Change in volume per atom and distance to the site's neighbours of point defects in crystals that contain aluminium

For 8 point defects in crystals that contain aluminium we calculated the change in volume per atom and distance to the site's neighbours with PBE, using VASP. The results are collected in the table below.

| crystal | crystal structure | defect | change in volume (%) | mean distance to neighbours (Å) |
|---|---|---|---|---|
| AlGaPN | P3m1 | O-doped, cell of 36 atoms | 1.21 | 2.157 |
| GaAl3As4 | P-4m2 | Ni-doped, cell of 32 atoms | -1.12 | 2.354 |
| AlBN2 | R3m | O-doped, cell of 32 atoms | 7.69 | 2.076 |
| AlBO3 | R-3c | 16.7% P | 18.41 | 1.837 |
| Al4C3 | R-3m | Cd-doped, cell of 28 atoms | 2.67 | 2.129 |
| VAlFe2 | Immm | 6.25% Zn, +2% biaxial strain in the (110) plane | 0.66 | 2.545 |
| AlGa2P3 | C222 | Sn-doped, cell of 24 atoms | 2.54 | 2.569 |
| Al2Ga3InP6 | P3m1 | 16.7% Si | -0.52 | 2.331 |

The change in volume per atom broadly decreases as the distance to the site's neighbours increases across the table. Sn-doped AlGa2P3 and Al2Ga3InP6 with 16.7% Si depart from this pattern: with 2.569 Å against 2.331 Å, Sn-doped AlGa2P3 has the larger distance to the site's neighbours, yet its change in volume per atom of 2.54 % is larger than the -0.52 % found for Al2Ga3InP6 with 16.7% Si. The largest change in volume per atom in the table is that of AlBO3 with 16.7% P (18.41 %), and the smallest is that of Ni-doped GaAl3As4 (-1.12 %).